**Calculated lattice parameter a, product of resistivity and mean free path, maximum zone-centre phonon frequency without LO shift and bulk modulus of crystals with the Heusler structure that contain silver**

For 9 crystals with the Heusler structure that contain silver I computed the lattice parameter a, product of resistivity and mean free path, maximum zone-centre phonon frequency without LO shift and bulk modulus with PBE. The calculations were carried out in VASP 6.6.1, and the table summarizes the results.

| crystal | a (Å) | resistivity × mean free path (×10⁻¹⁶ Ω m²) | max. phonon at Γ, no LO shift (cm⁻¹) | bulk modulus (GPa) |
|---|---|---|---|---|
| TiCu2Ag | 6.139 | 10.8 | 231 | 127 |
| Ni2AgSn | 6.192 | 7.7 | 194 | 134 |
| Zn2AgAu | 6.363 | 8.7 | 142 | 105 |
| TiGa2Ag | 6.450 | 10.3 | 190 | 90 |
| MgAlAg2 | 6.522 | 11.6 | 234 | 81 |
| LiAg2Sn | 6.684 | 12.7 | 262 | 60 |
| MgCdAg2 | 6.717 | 9.4 | 197 | 71 |
| MgScAg2 | 6.763 | 10.5 | 226 | 73 |
| MgInAg2 | 6.770 | 12.2 | 188 | 68 |

Of the crystals in the table, LiAg2Sn has the largest product of resistivity and mean free path, 12.7 ×10⁻¹⁶ Ω m², and Ni2AgSn has the smallest, 7.7 ×10⁻¹⁶ Ω m². Crystals with a higher bulk modulus tend to have a smaller product of resistivity and mean free path, although the trend is not strict. This does not hold for TiCu2Ag and MgCdAg2. Although TiCu2Ag has the higher bulk modulus (127 GPa against 71 GPa), its product of resistivity and mean free path (10.8 ×10⁻¹⁶ Ω m²) is larger than that of MgCdAg2 (9.4 ×10⁻¹⁶ Ω m²).